The table holds 11 crystals of three elements. It lists their density of states near the Fermi level, elastic constant C33 and elastic constant C44. VASP was used to compute these with PBEsol.

| crystal | structure | DOS within 0.2 eV of the Fermi level (states/eV per atom) | C33 (GPa) | C44 (GPa) |
|---|---|---|---|---|
| Al3Co2Ir | P4/mmm | 0.399 | 353.9 | 144 |
| WMoC | R3m | 0.485 | 559.1 | 117 |
| InNiSb2 | P-4m2 | 0.451 | 51.4 | 4 |
| Zn2AsI | P3m1 | 0.155 | 34.9 | 5 |
| ZnNiSn2 | P-3m1 | 0.384 | 161.5 | 47 |
| CrMoN2 | P-3m1 | 0.654 | 840.7 | 289 |
| CdNiSn2 | P-3m1 | 0.407 | 131.5 | 40 |
| V6CN2 | P-31m | 0.534 | 460.8 | 145 |
| Zn2CdSb2 | P-3m1 | 0.259 | 95.4 | 15 |
| FeNiSe2 | P-3m1 | 1.062 | 236.8 | 34 |
| BaAl2C2 | P-3m1 | 0.289 | 259.6 | 77 |

The elastic constant C33 ranges from 34.9 GPa to 840.7 GPa. The low end is Zn2AsI. The high end is CrMoN2. The elastic constant C44 mostly grows with the elastic constant C33. A few crystals may break this pattern. Compare WMoC with Al3Co2Ir. The elastic constant C33 is higher for WMoC, at 559.1 GPa against 353.9 GPa. The elastic constant C44 of WMoC, 117 GPa, is nevertheless lower than that of Al3Co2Ir, 144 GPa. The mean elastic constant C33 is 97.3 GPa for the 3 crystals that contain zinc. It is 361.7 GPa for the others.